Calculated values of formation energy, maximum atomic spin moment and volume per atom for crystals of space group C2/m that contain nitrogen

Using PBEsol in VASP 6.6.1, we calculated the formation energy, maximum atomic spin moment and volume per atom of 13 crystals of space group C2/m that contain nitrogen, which the table below summarizes. Mean atomic masses are obtained from the formula and are not results of the calculations.

| crystal | formation energy (eV/atom) | max. spin moment of an atom (μB) | volume per atom (Å³) | mean atomic mass (u) |
|---|---|---|---|---|
| Zr2HfVN4 | -1.74 | 1.02 | 10.967 | 58 |
| Zr2HfCrN4 | -1.57 | 1.29 | 10.876 | 59 |
| Zr5VN6 | -1.79 | 1.40 | 11.387 | 49 |
| Hf2CrN3 | -1.47 | 1.43 | 10.387 | 75 |
| Ti3Cr2N5 | -1.40 | 2.07 | 8.953 | 32 |
| Ti4Cr3N7 | -1.36 | 2.13 | 8.930 | 32 |
| Ta2Nb2CrN5 | -1.04 | 2.38 | 10.184 | 67 |
| Cr3Mo4N7 | -0.46 | 2.53 | 9.310 | 46 |
| Hf4Cr3N7 | -1.37 | 2.54 | 10.325 | 69 |
| Zr4Cr3N7 | -1.30 | 2.59 | 10.598 | 44 |
| CrH12IN4Cl2 | -0.66 | 2.84 | 12.897 | 16 |
| Fe5SnN6 | 0.24 | 2.97 | 8.986 | 40 |
| Fe2N2O7 | -0.27 | 3.68 | 9.024 | 23 |

The largest maximum atomic spin moment in the set belongs to Fe2N2O7, at 3.68 μB, while Zr2HfVN4 has the smallest maximum atomic spin moment, at 1.02 μB. Where the maximum atomic spin moment is larger, the formation energy is usually higher too. Hf4Cr3N7 departs from this trend. Its maximum atomic spin moment is larger than that of Ta2Nb2CrN5 (2.54 μB against 2.38 μB), yet its formation energy is lower (-1.37 eV/atom against -1.04 eV/atom). Zr4Cr3N7 and Cr3Mo4N7 likewise do not follow the tendency. The maximum atomic spin moment is larger for Zr4Cr3N7 (2.59 μB) than for Cr3Mo4N7 (2.53 μB), whereas the formation energy is lower for Zr4Cr3N7 (-1.30 eV/atom) than for Cr3Mo4N7 (-0.46 eV/atom). Along the series Ti4Cr3N7 2.13 μB, Zr4Cr3N7 2.59 μB, Hf4Cr3N7 2.54 μB, the maximum atomic spin moment changes direction as the element moves down its group.